Computed data for crystals of space group P312: lattice parameter a, density and formation energy

The table lists the calculated lattice parameter a, density and formation energy of 12 crystals of space group P312, obtained with LDA in SIESTA. Unlike the other columns, the mean atomic mass follows directly from the formula.

```
crystal	a (Å)	density (g/cm³)	mean atomic mass (u)	formation energy (eV/atom)
InAg5PO6	5.423	8.1	60	-1.0313
TaAl10Fe	4.815	4.8	42	-0.1639
InAg5AsO6	5.551	8.1	63	-0.8478
V6PN2	5.112	5.9	41	-0.9684
TaAl10Re	4.852	5.9	53	-0.2280
InAg5BiO6	5.831	8.6	74	-0.8177
V6AsN2	5.232	6.4	45	-0.7758
TaMnAl10	4.824	4.8	42	-0.1680
V6BiN2	5.529	7.6	60	-0.3881
V6SbN2	5.457	6.6	51	-0.5144
InAg5SbO6	5.665	8.1	67	-0.9083
TaCrAl10	4.838	4.7	42	-0.1430
```

- In the table, the largest lattice parameter a belongs to InAg5BiO6 (5.831 Å) and the smallest lattice parameter a to TaAl10Fe (4.815 Å).
- As a tendency, a larger lattice parameter a is found together with a higher density.
- One exception is InAg5PO6, whose density (8.1 g/cm³) is higher than that of V6BiN2 (7.6 g/cm³) while its lattice parameter a (5.423 Å) is smaller than that of V6BiN2 (5.529 Å).
- For V6PN2 5.112 Å, V6AsN2 5.232 Å, V6SbN2 5.457 Å, V6BiN2 5.529 Å, where only one element changes down a group, each step increases the lattice parameter a.

These calculations do not show whether all of these crystals can be made, and some exist only on paper.